# Calculated net spin moment per atom and volume per atom of crystals that contain rhodium

Listed below are the net spin moment per atom and volume per atom of 11 crystals that contain rhodium. The numbers come from calculations with PBE+U as the method and VASP 6.6.1 as the code. The mean atomic mass in the table is not a calculated result but follows directly from the formula.

| crystal | structure | net moment per atom (μB) | mean atomic mass (u) | volume per atom (Å³) |
|---|---|---|---|---|
| Gd2Ga8Rh | P4/mmm | 0.00 | 89 | 19.26 |
| FeRhF5 | C2/c | 0.00 | 36 | 13.79 |
| EuGaRh | Pnma | 2.37 | 108 | 21.14 |
| EuTlRh | Pnma | 2.35 | 153 | 24.43 |
| EuRh3Ge2 | Imma | 1.16 | 101 | 17.82 |
| FeAgRhF6 | P4_2nm | 0.44 | 42 | 14.12 |
| Co2RhSbO6 | R3 | 0.00 | 44 | 11.06 |
| Mg3FeRh8O16 | Cm | 0.14 | 43 | 11.50 |
| Gd3RhSiGe | Pnma | 3.64 | 113 | 23.70 |
| EuInRh | Pnma | 2.35 | 123 | 23.70 |
| Gd3Rh9Si2Sn3 | P-62m | 1.25 | 106 | 17.46 |

- A mean net spin moment per atom of 0.19 μB is found for the 3 crystals that contain iron, compared with 1.64 μB for all others.
- The mean atomic mass and the net spin moment per atom move mostly in the same direction: a higher mean atomic mass usually goes with a larger net spin moment per atom.
- Gd2Ga8Rh and FeAgRhF6 go against this tendency: Gd2Ga8Rh has the higher mean atomic mass (89 u against 42 u), yet its net spin moment per atom is smaller, 0.00 μB against 0.44 μB.